**Table of formation energy and mean nearest-neighbour distance for crystals that contain carbon**

Here we compare 14 crystals that contain carbon. We calculate their formation energy and mean nearest-neighbour distance with PBEsol, using VASP.

```
crystal      structure  formation energy (eV/atom)  mean nearest-neighbour distance (Å)
Hf6C5N           P-3m1                      −1.219                                2.274
TiNbAl2W2C2       P3m1                      −0.425                                2.277
Y2Re4SiGeC2       Amm2                      −0.389                                2.201
ZrMoCS            P3m1                      −0.869                                2.304
Ga3RuC4           Immm                       0.761                                1.812
Ta2CS             Amm2                      −0.326                                2.176
Hf4CN2          I4/mmm                      −1.455                                2.224
Ta5NbC6          P-3m1                      −0.668                                2.218
Si2SnC2             Cm                       0.493                                1.926
RbTi2PC           P4mm                      −0.422                                2.340
ZrHf2BCN            Pc                      −1.206                                2.280
TaNb5C6          P-62m                      −0.549                                2.222
Ta4NbW3C4           Pm                      −0.444                                2.139
Sn3C5            P-43m                       1.141                                1.844
```

RbTi2PC has the largest mean nearest-neighbour distance in the table, 2.340 Å, and Ga3RuC4 has the smallest mean nearest-neighbour distance, 1.812 Å. Crystals with a larger mean nearest-neighbour distance mostly have a lower formation energy. RbTi2PC and Hf4CN2 break the tendency. The mean nearest-neighbour distance is larger for RbTi2PC (2.340 Å, against 2.224 Å), while the formation energy is higher for RbTi2PC (−0.422 eV/atom, against −1.455 eV/atom).

Keep in mind that calculations like these do not reveal whether the crystals can all be made. Some of them exist only on paper.